# Crystals that contain aluminium: minimum direct gap, effective electron mass and effective hole mass

Below you will find 8 crystals that contain aluminium, each with its minimum direct gap, effective electron mass and effective hole mass as calculated in Quantum ESPRESSO with WC. The crystal structures themselves had been relaxed beforehand with a different method, PBE.

\begin{tabular}{lrrrr}
\hline
crystal & structure & minimum direct gap (eV) & electron mass (mₑ) & hole mass (mₑ) \\
\hline
YAlO3 & R-3c & 5.03 & 1.1 & 0.9 \\
Al2O3 & C2/m & 4.57 & 0.4 & 4.6 \\
HfAl2PbO6 & Imm2 & 3.32 & 1.1 & 1.3 \\
AlGaBN3 & P3m1 & 3.10 & 0.4 & 0.7 \\
AlTlH4 & C2/c & 1.39 & 0.5 & 0.5 \\
Al4AsP3 & Amm2 & 1.33 & 0.3 & 0.3 \\
AlInBN3 & P3m1 & 0.80 & 0.2 & 0.5 \\
Al4SbP3 & Amm2 & 0.44 & 0.3 & 0.3 \\
\hline
\end{tabular}

The minimum direct gap and the effective hole mass mostly move together in this table, with a larger minimum direct gap usually meaning a larger effective hole mass. Compare YAlO3 with Al2O3: the minimum direct gap is 5.03 eV for YAlO3 and 4.57 eV for Al2O3, so YAlO3 has the larger minimum direct gap. Even so, its effective hole mass of 0.9 mₑ is smaller than the 4.6 mₑ of Al2O3. The 3 crystals that contain oxygen have a mean effective hole mass of 2.3 mₑ, the others one of 0.5 mₑ.